# Band gap on the k-point mesh and maximum atomic spin moment across crystals that contain boron

We calculate the band gap on the k-point mesh and maximum atomic spin moment of 16 crystals that contain boron with PBE+U in VASP and collect the values in the table below. A gap below 0.1 eV counts as zero. The mean atomic mass is not a result of the calculations but follows from the formula.

| crystal | structure | gap on the k-point mesh (eV) | max. spin moment of an atom (μB) | mean atomic mass (u) |
|---|---|---|---|---|
| ScMn3B4O12 | R32 | 0.0 | 4.10 | 22 |
| MnCo3B4O12 | R-3 | 0.7 | 3.30 | 23 |
| SrCo2B2O7 | C2 | 1.7 | 2.96 | 28 |
| Fe2CoBO5 | P-1 | 1.7 | 4.25 | 29 |
| CdFe2B2O7 | R-3c | 3.0 | 4.21 | 30 |
| Rb2VB2O6 | R-3m | 1.4 | 1.05 | 31 |
| RbNiBO3 | P2_12_12_1 | 3.8 | 1.78 | 34 |
| Gd2NiB10 | Pbam | 0.0 | 6.86 | 37 |
| GdReB4 | Pbam | 0.0 | 6.86 | 64 |
| Gd4Fe3B6 | R-3m | 0.0 | 7.01 | 66 |
| SrEu2Rh8B6 | Fmmm | 0.0 | 6.71 | 75 |
| GdWBC | Pnma | 0.0 | 6.89 | 91 |
| Eu2Os3B5 | C2 | 0.0 | 6.70 | 93 |
| EuRh4B | P6/mmm | 0.0 | 6.64 | 96 |
| Eu3Pd7BC | P6_3/mmc | 0.0 | 6.76 | 102 |
| GdIr4B4 | P4_2/n | 0.0 | 6.89 | 108 |

Rb2VB2O6 shows the smallest maximum atomic spin moment, 1.05 μB, and Gd4Fe3B6 the largest, 7.01 μB. The table shows a tendency for the maximum atomic spin moment to decrease as the band gap on the k-point mesh increases.

CdFe2B2O7 and Rb2VB2O6 go against this tendency: CdFe2B2O7 has the larger band gap on the k-point mesh (3.0 eV against 1.4 eV), yet its maximum atomic spin moment is larger (4.21 μB against 1.05 μB). We split the table: the 7 crystals that contain oxygen average 3.09 μB in maximum atomic spin moment, the others 6.81 μB.

Calculations of this kind do not show whether all of these crystals can be made, and some of them exist only on paper.